For 17 crystals of space group P3m1, the table gives formation energy, density and volume per atom. The values come from PBEsol calculations that I run in VASP 6.6.1. Unlike the other columns, the mean atomic mass follows directly from the formula.

| crystal | mean atomic mass (u) | formation energy (eV/atom) | density (g/cm³) | volume per atom (Å³) |
|---|---|---|---|---|
| MnFeCoNi | 57.10 | 0.00 | 9.3 | 10.160 |
| ZrHfNbN3 | 67.44 | -1.73 | 10.0 | 11.188 |
| MnFeNiPd | 68.97 | 0.07 | 10.1 | 11.361 |
| Y2Sc3AlN6 | 35.31 | -1.80 | 5.0 | 11.729 |
| TiTa2NbCo8 | 81.18 | -0.26 | 11.2 | 12.069 |
| In2B2PN3 | 40.53 | -0.03 | 5.6 | 12.125 |
| Nb3VC2 | 58.95 | -0.46 | 7.4 | 13.165 |
| Ga4PN3 | 43.99 | -0.38 | 5.5 | 13.270 |
| V3Mn3SnPb | 80.44 | 0.12 | 9.2 | 14.445 |
| Al2GaCu2 | 50.16 | -0.14 | 5.7 | 14.553 |
| Al5GaP3N3 | 28.30 | -0.70 | 3.2 | 14.910 |
| MgCu2SeS2 | 49.08 | -0.50 | 4.1 | 19.698 |
| ZrSi3O8 | 25.29 | -2.91 | 2.1 | 19.953 |
| Si7Ge9 | 53.14 | 0.02 | 4.1 | 21.433 |
| SrMgCuAs2 | 65.06 | -0.62 | 4.9 | 22.270 |
| Ca2Zn2SeS3 | 48.26 | -1.22 | 3.2 | 25.350 |
| Ga4In2Sb5N | 94.28 | 0.12 | 5.7 | 27.589 |

The volume per atom is largest for Ga4In2Sb5N, at 27.589 Å³, and smallest for MnFeCoNi, at 10.160 Å³. Crystals with a higher density mostly have a smaller volume per atom, though not without exception. Ga4In2Sb5N and Al5GaP3N3 go against this: Ga4In2Sb5N has the higher density (5.7 g/cm³ against 3.2 g/cm³), yet its volume per atom is larger, 27.589 Å³ against 14.910 Å³. Although Ga4In2Sb5N takes up more room per atom than Al5GaP3N3, it is the denser of the two. Its mean atomic mass is 94.28 u compared with 28.30 u, and that outweighs the larger volume. The mean volume per atom is 11.989 Å³ among the crystals that contain manganese (there are 3) and 17.093 Å³ among the others. The density hardly separates In2B2PN3 (5.6 g/cm³) from Ga4In2Sb5N (5.7 g/cm³), while the volume per atom does: 12.125 Å³ for In2B2PN3, 27.589 Å³ for Ga4In2Sb5N. This kind of calculation leaves open whether each of these crystals can be made, and a few of them exist only on paper.